Here are 7 crystals that contain nitrogen together with their density and mean nearest-neighbour distance. These values are calculated, not measured: the method is r2SCAN, and the program is VASP 6.6.1. The mean atomic mass needs no calculation of the electronic structure. The formula is enough to give it.

| crystal | density (g/cm³) | mean atomic mass (u) | mean nearest-neighbour distance (Å) |
|---|---|---|---|
| BSbN2 (R3m) | 6.27 | 40.15 | 1.73 |
| Li2ZrN2 (P-3m1) | 4.37 | 26.62 | 2.12 |
| HfW2N3 (P2/m) | 15.33 | 98.03 | 2.17 |
| AlGaBN3 (P3m1) | 4.46 | 24.92 | 1.73 |
| HfSi4GeN8 (Pm) | 4.82 | 33.97 | 1.76 |
| W5MoN6 (Imm2) | 14.66 | 91.60 | 2.15 |
| Al2PN (Cm) | 2.81 | 24.74 | 2.02 |

There is a clear tendency here: where the density is higher, the mean atomic mass is usually higher too. A departure from this is found for AlGaBN3 and Li2ZrN2. Although the density of AlGaBN3 is higher (4.46 g/cm³ versus 4.37 g/cm³), its mean atomic mass is lower (24.92 u versus 26.62 u). The highest density in the table belongs to HfW2N3 (15.33 g/cm³). The lowest belongs to Al2PN (2.81 g/cm³).